### Table: maximum atomic spin moment and outward shift of the neighbours for point defects in crystals that contain germanium

We calculate maximum atomic spin moment and outward shift of the neighbours for 10 point defects in crystals that contain germanium with r2SCAN, using VASP, and list them below.

| crystal | crystal structure | defect | max. spin moment of an atom (μB) | mean outward shift of neighbours (Å) |
|---|---|---|---|---|
| K3AuGe4 | Pmmn | Au-on-Ge antisite (site 2 of 2), cell of 32 atoms | 0.11 | -0.006 |
| TlAgGeF6 | F-43m | Ge-on-Ag antisite, cell of 36 atoms | 0.22 | -0.040 |
| Si9Ge | Cm | Si vacancy (site 8 of 9), cell of 29 atoms | 0.18 | -0.087 |
| Si2GeSnO8 | Pm | Si vacancy (site 2 of 2), cell of 47 atoms | 0.65 | 0.197 |
| Si3Ge3N8 | C2 | N vacancy (site 4 of 4), cell of 27 atoms | 0.21 | -0.044 |
| Si2GeN4 | P1 | N vacancy (site 8 of 16), cell of 27 atoms | 0.16 | -0.080 |
| SiGe | zinc blende | Ge vacancy, cell of 31 atoms | 0.14 | -0.150 |
| ZrHfGe2O8 | I-4 | Ge vacancy (site 2 of 2), cell of 23 atoms | 0.69 | 0.128 |
| Co4SiGe | Pmc2_1 | Ge-on-Co antisite (next to 8 Co, 2 Ge and 3 Si), cell of 24 atoms | 1.41 | 0.044 |
| Ge3SnO8 | P2 | Ge vacancy (site 1 of 3), cell of 23 atoms | 0.64 | 0.083 |

Of all entries, the Si vacancy in Si2GeSnO8 has the largest outward shift of the neighbours, 0.197 Å, and the Ge vacancy in SiGe the smallest, -0.150 Å. Crystals with a larger outward shift of the neighbours tend to have a larger maximum atomic spin moment as well. Exceptions exist, among them the Au-on-Ge antisite in K3AuGe4 and the Si vacancy in Si9Ge. The outward shift of the neighbours of the Au-on-Ge antisite in K3AuGe4 is larger (-0.006 Å versus -0.087 Å), while its maximum atomic spin moment is smaller (0.11 μB versus 0.18 μB). A further exception involves the Si vacancy in Si2GeSnO8 and the Ge-on-Co antisite in Co4SiGe. Of the two, the Si vacancy in Si2GeSnO8 has the larger outward shift of the neighbours (0.197 Å versus 0.044 Å) and yet the smaller maximum atomic spin moment (0.65 μB versus 1.41 μB). Averaged over the 3 crystals that contain oxygen, the outward shift of the neighbours is 0.136 Å. The others average -0.052 Å.